### Mean nearest-neighbour distance and work function of films with (110) faces: calculated values

Below are calculated values of mean nearest-neighbour distance and work function for 9 films with (110) faces. All calculations used PBE in GPAW 26.7.0.

<table>
<tr><th>crystal</th><th>crystal structure</th><th>film</th><th>mean nearest-neighbour distance (Å)</th><th>work function (eV)</th></tr>
<tr><td>ZrCdCu2(110)</td><td>Heusler</td><td>6.8 Å</td><td>2.734</td><td>4.1</td></tr>
<tr><td>YZn2Cu3(110)</td><td>–</td><td>7 Å, Zn at the surface</td><td>2.705</td><td>4.1</td></tr>
<tr><td>Ti2ZnSi(110)</td><td>Pmmm</td><td>6.8 Å</td><td>2.701</td><td>4.3</td></tr>
<tr><td>Al3Co(110)</td><td>P4/mmm</td><td>9.7 Å</td><td>2.516</td><td>4.5</td></tr>
<tr><td>Ni4Mo(110)</td><td>I4/m</td><td>12.2 Å</td><td>2.494</td><td>4.5</td></tr>
<tr><td>Al3NiRu(110)</td><td>I4mm</td><td>8.7 Å</td><td>2.488</td><td>4.6</td></tr>
<tr><td>Fe3Ni5Cu2(110)</td><td>–</td><td>9 Å, Cu at the surface</td><td>2.479</td><td>4.7</td></tr>
<tr><td>FeNi(110)</td><td>P4/nmm</td><td>7.0 Å</td><td>2.462</td><td>4.5</td></tr>
<tr><td>Be2B(110)</td><td>antifluorite</td><td>9.7 Å</td><td>1.942</td><td>4.8</td></tr>
</table>

Most crystals with a larger work function show a smaller mean nearest-neighbour distance. The tendency does not hold for Al3NiRu(110) and FeNi(110). Although Al3NiRu(110) has the larger work function, 4.6 eV against 4.5 eV, its mean nearest-neighbour distance of 2.488 Å is larger than the 2.462 Å of FeNi(110). The extremes of mean nearest-neighbour distance are 2.734 Å for ZrCdCu2(110) and 1.942 Å for Be2B(110).